We used VASP 6.6.1 with rev-vdW-DF2 to calculate the defect formation energy, gap between filled and empty levels and maximum shift of a host atom of 7 point defects in crystals that contain carbon. The table shows what came out.

| crystal | crystal structure | defect | defect formation energy (eV) | gap between filled and empty levels (eV) | max. shift of a host atom (Å) |
|---|---|---|---|---|---|
| BiC2O3 | C2/m | O vacancy (5-fold site), cell of 35 atoms | 3.74 | 1.300 | 0.2 |
| GeSiC2 | R3m | Si vacancy, cell of 27 atoms | 3.80 | 0.100 | 0.3 |
| MnC2S2N2 | P-1 | N-on-C antisite, cell of 28 atoms | 0.00 | 0.486 | 0.5 |
| C | P6_3/mmc | C interstitial, cell of 49 atoms | 7.07 | 0.000 | 0.8 |
| SiC | P-6m2 | Si-on-C antisite (site 1 of 2), cell of 36 atoms | 2.49 | 1.097 | 0.8 |
| H6C6Br3N | P2_1/m | C vacancy (site 6 of 6), cell of 31 atoms | 3.84 | 0.370 | 0.9 |
| ZrC | R3m | Zr interstitial, cell of 29 atoms | 3.83 | 0.000 | 1.9 |

Crystals with a larger gap between filled and empty levels mostly have a lower defect formation energy. The O vacancy in BiC2O3 and the N-on-C antisite in MnC2S2N2 depart from this pattern. The gap between filled and empty levels is larger for the O vacancy in BiC2O3 (1.300 eV) than for the N-on-C antisite in MnC2S2N2 (0.486 eV), yet the defect formation energy of the O vacancy in BiC2O3, at 3.74 eV, is higher than the 0.00 eV found for the N-on-C antisite in MnC2S2N2.

All defects here are neutral. Their energies are given for atoms exchanged with the pure elements.